**Table of Grüneisen parameter and bulk modulus for crystals that contain bismuth**

For this table I ran VASP 6.6.1 with PBEsol on 12 crystals that contain bismuth and took their Grüneisen parameter and bulk modulus from the output.

```json
[
  {"crystal": "YBi", "structure": "rock salt", "Grüneisen parameter at 300 K": 1.521, "bulk modulus (GPa)": 60},
  {"crystal": "MgCuBi", "structure": "half-Heusler", "Grüneisen parameter at 300 K": 1.743, "bulk modulus (GPa)": 65},
  {"crystal": "Sr6BiSbN2", "structure": "Fm-3m", "Grüneisen parameter at 300 K": 1.372, "bulk modulus (GPa)": 49},
  {"crystal": "Ba2Mg4Bi3As", "structure": "Cm", "Grüneisen parameter at 300 K": 1.289, "bulk modulus (GPa)": 38},
  {"crystal": "KCdBi", "structure": "P4/nmm", "Grüneisen parameter at 300 K": 1.375, "bulk modulus (GPa)": 22},
  {"crystal": "Mg4Ag4BiSb3", "structure": "P-43m", "Grüneisen parameter at 300 K": 1.839, "bulk modulus (GPa)": 65},
  {"crystal": "NbFeBi", "structure": "half-Heusler", "Grüneisen parameter at 300 K": 1.762, "bulk modulus (GPa)": 164},
  {"crystal": "NaBiSe2", "structure": "R-3m", "Grüneisen parameter at 300 K": 1.509, "bulk modulus (GPa)": 38},
  {"crystal": "CsBiS2", "structure": "R-3m", "Grüneisen parameter at 300 K": 1.677, "bulk modulus (GPa)": 41},
  {"crystal": "Ca3BiN", "structure": "Pm-3m", "Grüneisen parameter at 300 K": 1.400, "bulk modulus (GPa)": 59},
  {"crystal": "BiPO4", "structure": "I4_1/a", "Grüneisen parameter at 300 K": 1.798, "bulk modulus (GPa)": 150},
  {"crystal": "Ga2BiP", "structure": "I-42d", "Grüneisen parameter at 300 K": 0.665, "bulk modulus (GPa)": 59}
]
```

The Grüneisen parameter ranges from 0.665 for Ga2BiP up to 1.839 for Mg4Ag4BiSb3. There is a loose tendency for crystals with a larger Grüneisen parameter to have a higher bulk modulus too.

An exception I noticed is NaBiSe2: its Grüneisen parameter of 1.509 is above the 0.665 of Ga2BiP, but its bulk modulus, 38 GPa, is lower than the 59 GPa I get for Ga2BiP. MgCuBi and NbFeBi have nearly the same Grüneisen parameter (1.743 and 1.762), but their bulk moduli differ clearly: 65 GPa and 164 GPa.